Table of lattice parameter c and band gap for crystals of space group R3c that contain oxygen

Listed here are lattice parameter c and band gap for 7 crystals of space group R3c that contain oxygen. They were obtained from calculations with GPAW at the WC level.

```
crystal,c (Å),band gap (eV)
NaTaO3,13.631,2.7
ScGaO3,13.785,3.8
HfZnO3,14.316,3.5
ScAlO3,13.197,4.7
ZnGeO3,13.113,1.6
NaNbO3,13.721,2.8
AlGaO3,13.262,3.7
```

Of the crystals listed, HfZnO3 has the largest lattice parameter c, at 14.316 Å, and ZnGeO3 the smallest, at 13.113 Å. The lattice parameter c and the band gap show no consistent trend with respect to each other here. Band gaps from WC are usually smaller than measured values.